Calculated formation energy and volume per atom for crystals that contain titanium

SIESTA 5.4.2 calculations at the PBE level provide the formation energy and volume per atom listed here for 8 crystals that contain titanium.

| crystal | structure | formation energy (eV/atom) | volume per atom (Å³) |
|---|---|---|---|
| TiAl8Ag3 | C222 | 0.07 | 18.4 |
| Ti5Pd3Si8 | Pm | -0.56 | 15.0 |
| TiCu4S4 | I-42m | -0.59 | 18.0 |
| HfTiC | R3m | -0.69 | 14.8 |
| HfTi3N4 | Cmmm | -1.93 | 10.3 |
| TiTaVC | R3m | -0.33 | 13.9 |
| TiNbMo2N4 | Cm | -0.97 | 10.3 |
| TiWO5 | Pmn2_1 | -2.50 | 13.6 |

Of all entries, TiAl8Ag3 has the highest formation energy, at 0.07 eV/atom, and TiWO5 the lowest, at -2.50 eV/atom. As a rule, a higher formation energy goes with a larger volume per atom in this table, though not in every case. TiTaVC and TiCu4S4 go against this tendency. The formation energy of TiTaVC is higher (-0.33 eV/atom against -0.59 eV/atom), but its volume per atom is smaller (13.9 Å³ against 18.0 Å³).